## Calculated minimum direct gaps of crystals that contain caesium

Below we give the minimum direct gaps for 8 crystals that contain caesium, as calculated with vdW-DF-cx in SIESTA. Before computing these values, we optimize the structures with r2SCAN. The mean atomic mass column reflects the composition only and is not a result of the calculations.

| crystal | structure | mean atomic mass (u) | minimum direct gap (eV) |
|---|---|---|---|
| CsPbBr3 | Pnma | 116 | 3.0 |
| CsAgMoS4 | F-43m | 66 | 1.8 |
| CsLaTi2O6 | P4/mmm | 46 | 1.7 |
| CsLiMoS4 | F-43m | 52 | 1.7 |
| CsCuMoS4 | F-43m | 60 | 1.6 |
| CsAgO | I4/mmm | 86 | 1.5 |
| CsLaSi2O6 | P4/mmm | 42 | 1.4 |
| CsInMoS4 | F-43m | 67 | 1.3 |

The minimum direct gap ranges from 1.3 eV for CsInMoS4 to 3.0 eV for CsPbBr3. In this set, the mean atomic mass does not follow the minimum direct gap in any evident way.